Below are PBE+rVV10L results for 6 crystals with the hcp structure. The calculations were run in VASP 6.6.1 and give the Drude plasma energy and density of each crystal.

```
crystal	Drude plasma energy (eV)	density (g/cm³)
Os	8.4	22.25
Re	7.5	20.80
Ru	8.7	12.38
Ag	9.0	10.26
Y	4.0	4.57
Mg	7.7	1.77
```

Of all crystals listed, Ag has the highest Drude plasma energy (9.0 eV). Y has the lowest Drude plasma energy (4.0 eV). The data give no sign of a systematic connection between density and Drude plasma energy.